## Crystals that contain tin: maximum atomic spin moments

The table below lists the maximum atomic spin moments of 14 crystals that contain tin, calculated with PW91 in FLEUR. The geometries come from an earlier relaxation with PBE. No calculation was needed for the mean atomic mass, which is obtained from the formula.

| crystal | structure | max. spin moment of an atom (μB) | mean atomic mass (u) |
|---|---|---|---|
| PrLuSn6 | P4/mmm | 2.17 | 128.5 |
| Sr2RuSnO6 | Fm-3m | 1.26 | 49.1 |
| Li2MnSn | Heusler | 4.14 | 46.9 |
| FeSn | P6/mmm | 1.97 | 87.3 |
| Mn6GeSnC2 | P4/mmm | 1.23 | 54.5 |
| Mn3SnC | Pm-3m | 1.06 | 59.1 |
| YMn6Si2Ge2Sn2 | P6/mmm | 2.09 | 66.0 |
| YMn6SiGe2Sn3 | P-6m2 | 2.14 | 72.9 |
| Mn3SnN | R-3m | 2.48 | 59.5 |
| YMn6Ge2Sn4 | P6/mmm | 2.19 | 79.9 |
| TiFeSn | half-Heusler | 1.54 | 74.1 |
| Ba2RuSnO6 | P4/mmm | 1.32 | 59.0 |
| CeLuSn6 | P4/mmm | 0.69 | 128.4 |
| YMn6Si3Ge2Sn | P-6m2 | 2.02 | 59.0 |

The maximum atomic spin moment ranges from 0.69 μB for CeLuSn6 to 4.14 μB for Li2MnSn. Knowing the mean atomic mass of a crystal in this table tells us little about its maximum atomic spin moment. PrLuSn6 and CeLuSn6 have nearly the same mean atomic mass (128.5 u and 128.4 u), but clearly different values of maximum atomic spin moment: 2.17 μB and 0.69 μB.